A table of mean nearest-neighbour distance, density of states near the Fermi level and density for crystals that contain tin

The table below lists the mean nearest-neighbour distance, density of states near the Fermi level and density of 11 crystals that contain tin, all calculated with PBEsol in VASP 6.6.1.

```
crystal    structure  mean nearest-neighbour distance (Å)  DOS within 0.2 eV of the Fermi level (states/eV per atom)  density (g/cm³)
HfSn            R-3m                               3.0644                                                       0.73             11.4
Ag5AuSn2        Amm2                               2.9028                                                       0.27             11.1
InCdAu2Sn      P-6m2                               2.7892                                                       0.35             10.9
Ag3Pd3Sn2        R3m                               2.7576                                                       0.33             10.9
Zn3Ag3Sn2         Pm                               2.7218                                                       0.29              8.6
Co2AgSn         Pmm2                               2.6410                                                       1.32             10.0
InCu5Sn2        Pmm2                               2.6055                                                       0.29              8.8
BaTi2SnS6     P4/mmm                               2.5426                                                       0.28              4.3
Si2Sn2C          R3m                               2.2764                                                       0.22              4.8
YTlSn2O6       I-42m                               2.1693                                                       0.03              8.0
CuSnO2        P2_1/m                               1.9708                                                       0.44              6.9
```

Of all the crystals listed, HfSn has the highest density (11.4 g/cm³) and BaTi2SnS6 the lowest (4.3 g/cm³). There is a general tendency for the density to be higher where the mean nearest-neighbour distance is larger. BaTi2SnS6 and YTlSn2O6 run against this tendency. Although the mean nearest-neighbour distance of BaTi2SnS6 is larger, 2.5426 Å as against 2.1693 Å, its density (4.3 g/cm³) is lower than that of YTlSn2O6 (8.0 g/cm³). For the 4 crystals that contain silver, the mean density comes to 10.2 g/cm³, and for the rest it comes to 7.9 g/cm³.